**Calculated density and Debye temperature of crystals that contain selenium**

We calculated the density and Debye temperature of 11 crystals that contain selenium using PET-OMAD-S as implemented in UPET. The table below collects the values.

```json
[
  {"crystal": "Mg2Cd2Se3S (Cm)", "density (g/cm³)": 4.3, "elastic Debye temperature (K)": 201.83},
  {"crystal": "Ba2TeSe (P4/mmm)", "density (g/cm³)": 5.2, "elastic Debye temperature (K)": 183.41},
  {"crystal": "Cd2SeS (Pmn2_1)", "density (g/cm³)": 5.3, "elastic Debye temperature (K)": 191.34},
  {"crystal": "ZnHgSnSe2S2 (C2)", "density (g/cm³)": 5.7, "elastic Debye temperature (K)": 197.33},
  {"crystal": "GaInSe2 (Pmn2_1)", "density (g/cm³)": 5.9, "elastic Debye temperature (K)": 201.58},
  {"crystal": "Sb3Se8 (R-3)", "density (g/cm³)": 5.9, "elastic Debye temperature (K)": 179.61},
  {"crystal": "Sb4Te3Se3 (C2/m)", "density (g/cm³)": 6.3, "elastic Debye temperature (K)": 174.52},
  {"crystal": "Cd2Hg2SeS3 (P3m1)", "density (g/cm³)": 6.4, "elastic Debye temperature (K)": 171.28},
  {"crystal": "Zn2Hg2Te3Se (R3m)", "density (g/cm³)": 6.9, "elastic Debye temperature (K)": 165.48},
  {"crystal": "ZnPb4TeSe4 (P3m1)", "density (g/cm³)": 7.7, "elastic Debye temperature (K)": 168.31},
  {"crystal": "Pb4TeSeS2 (R3m)", "density (g/cm³)": 8.1, "elastic Debye temperature (K)": 188.21}
]
```

- Among these crystals, Pb4TeSeS2 had the highest density, at 8.1 g/cm³, and Mg2Cd2Se3S the lowest, at 4.3 g/cm³.
- The Debye temperature and the density tended to move in opposite directions in this table.
- One exception was GaInSe2 compared with Ba2TeSe. Its Debye temperature was higher, at 201.58 K versus 183.41 K, but its density, at 5.9 g/cm³, was higher than the 5.2 g/cm³ of Ba2TeSe.
- The comparison of Pb4TeSeS2 with Sb4Te3Se3 turned up a further case. The Debye temperature of Pb4TeSeS2 was higher (188.21 K versus 174.52 K), and yet the density of Pb4TeSeS2 was higher (8.1 g/cm³ versus 6.3 g/cm³).
- Mg2Cd2Se3S and GaInSe2 matched closely in Debye temperature, with 201.83 K and 201.58 K, while their densities of 4.3 g/cm³ and 5.9 g/cm³ were clearly apart.
- Averaged over the 5 crystals that contain tellurium, the density came to 6.8 g/cm³. For the others it was 5.6 g/cm³.